For 10 crystals of space group Imm2 that contain antimony the table gives density, density of states near the Fermi level, formation energy and lattice parameter a. The numbers were calculated with r2SCAN, run in VASP.

```
crystal      density (g/cm³)  DOS within 0.2 eV of the Fermi level (states/eV per atom)  formation energy (eV/atom)   a (Å)
BiSbTe2Se              7.075                                                        0.6                      -0.021  4.2846
BiSb3Te4Se2            6.728                                                        0.5                       0.017  4.2428
In2AuSb3               6.641                                                        0.4                      -0.064  4.6430
InAu2Sb3               8.627                                                        0.4                      -0.032  4.3057
Al3Sb2As4P             4.142                                                        0.3                      -0.108  4.0609
AlIn2SbN2              5.931                                                        0.2                      -0.130  3.3847
GaIn2SbN2              6.532                                                        0.1                      -0.026  3.7674
Ga5Sb4N                5.739                                                        0.1                      -0.101  4.1336
InB2Sb3                6.075                                                        0.1                       0.310  3.9499
In2BSb3                5.844                                                        0.0                       0.094  4.2629
```

Looking at density of states near the Fermi level, the range runs from 0.0 states/eV per atom for In2BSb3 up to 0.6 states/eV per atom for BiSbTe2Se. Crystals with a higher density tend to have a higher density of states near the Fermi level as well, though not in every case. Compare GaIn2SbN2 and Al3Sb2As4P. The density of GaIn2SbN2 is higher (6.532 g/cm³ against 4.142 g/cm³), but its density of states near the Fermi level is lower (0.1 states/eV per atom against 0.3 states/eV per atom).